**Table of minimum direct gaps for crystals of space group Cm**

The following minimum direct gaps of 7 crystals of space group Cm come from calculations I ran in GPAW with PBEsol. All structures used here had first been relaxed with PBE. Unlike the other columns, the mean atomic mass is fixed by the formula.

| crystal | minimum direct gap (eV) | mean atomic mass (u) |
|---|---|---|
| Si3Ge2C5 | 2.04 | 29 |
| MgZn2O3 | 1.26 | 34 |
| Zn2Al3GaO8 | 2.12 | 29 |
| Sc2Al3GaN6 | 1.36 | 27 |
| Si3Pb2C5 | 1.05 | 56 |
| Si3Sn2C5 | 1.60 | 38 |
| K2Na3Ag3Se4 | 0.90 | 66 |

- I see a general tendency for the minimum direct gap to decrease as the mean atomic mass increases.
- Si3Ge2C5 and Sc2Al3GaN6 go against this: Si3Ge2C5 has the higher mean atomic mass of the two (29 u against 27 u), yet its minimum direct gap is larger (2.04 eV against 1.36 eV).
- The minimum direct gap is largest for Zn2Al3GaO8 and smallest for K2Na3Ag3Se4.
- I find a steady decrease in minimum direct gap as one element moves down its group: Si3Ge2C5 2.04 eV, Si3Sn2C5 1.60 eV, Si3Pb2C5 1.05 eV.